Below are 7 crystals that contain gallium. Their electronic permittivity and mean nearest-neighbour distance come from PBEsol calculations run in the unnamed plane-wave code.

| crystal | electronic relative permittivity | mean nearest-neighbour distance (Å) |
|---|---|---|
| ScGaO3 (Cm) | 4.57 | 1.9204 |
| ZnGa2O4 (spinel) | 4.25 | 1.9764 |
| HfZnGa2N4 (I-42m) | 6.53 | 1.9808 |
| LaLuGa2O6 (R32) | 4.88 | 2.0269 |
| Al3Ga2P5 (C2) | 9.17 | 2.3618 |
| Ca2GaAgSe4 (I-42m) | 5.92 | 2.5465 |
| AlGaHgSe2 (C2/m) | 7.84 | 2.6930 |

- The largest mean nearest-neighbour distance in the set belongs to AlGaHgSe2 at 2.6930 Å, the smallest to ScGaO3 at 1.9204 Å.
- The mean nearest-neighbour distance and the electronic permittivity tend to go together. A larger mean nearest-neighbour distance usually comes with a higher electronic permittivity.
- Compare ZnGa2O4 and ScGaO3: the mean nearest-neighbour distance is 1.9764 Å for ZnGa2O4 and 1.9204 Å for ScGaO3, while the electronic permittivity is 4.25 and 4.57. So here the larger mean nearest-neighbour distance goes with the lower electronic permittivity.